**Table of outward shift of the neighbours, maximum shift of a host atom and defect formation energy for point defects in crystals that contain hafnium**

Listed here are the outward shift of the neighbours, maximum shift of a host atom and defect formation energy of 9 point defects in crystals that contain hafnium. All values were obtained from SevenNet-0 calculations run in SevenNet.

| crystal | crystal structure | defect | mean outward shift of neighbours (Å) | max. shift of a host atom (Å) | defect formation energy (eV) |
|---|---|---|---|---|---|
| ZrHfTiN3 | Imm2 | Ti-on-Hf antisite, cell of 30 atoms | -0.014 | 0.051 | 0.16 |
| Hf2AlN | P6_3/mmc | N-on-Al antisite, cell of 32 atoms | -0.031 | 0.168 | 0.76 |
| ZrHfW4 | F-43m | W-on-Zr antisite, cell of 24 atoms | -0.045 | 0.054 | 1.36 |
| Hf5CN4 | R-3m | Hf vacancy (site 1 of 3), cell of 29 atoms | 0.113 | 0.129 | 2.33 |
| ZrHf3O8 | I-42m | O vacancy (next to 2 Hf), cell of 23 atoms | -0.005 | 0.295 | 6.65 |
| HfO2 | P2_1/c | O vacancy (3-fold site), cell of 23 atoms | 0.016 | 0.092 | 7.24 |
| ZrHfO4 | P-4m2 | Zr vacancy, −0.75% biaxial strain in the (001) plane, cell of 23 atoms | 0.091 | 0.505 | 14.97 |
| Zr3HfO8 | P-4m2 | Hf vacancy, cell of 47 atoms | 0.426 | 0.438 | 15.95 |
| HfSnO4 | Cmmm | Hf vacancy, cell of 23 atoms | 0.161 | 0.186 | 16.70 |

Of all entries, the Zr vacancy in ZrHfO4 has the largest maximum shift of a host atom, at 0.505 Å, while the Ti-on-Hf antisite in ZrHfTiN3 has the smallest maximum shift of a host atom, at 0.051 Å. Where a crystal has a higher defect formation energy than another, its maximum shift of a host atom is in most cases larger as well. A counterexample is given by the O vacancy in HfO2 and the N-on-Al antisite in Hf2AlN. Although the O vacancy in HfO2 has the higher defect formation energy (7.24 eV against 0.76 eV), a smaller maximum shift of a host atom is obtained for it (0.092 Å against 0.168 Å). The mean maximum shift of a host atom is 0.303 Å for the 5 crystals that contain oxygen and 0.101 Å for all others in the table.

Neutral defects are assumed throughout, and atoms added or removed are exchanged with the pure elements.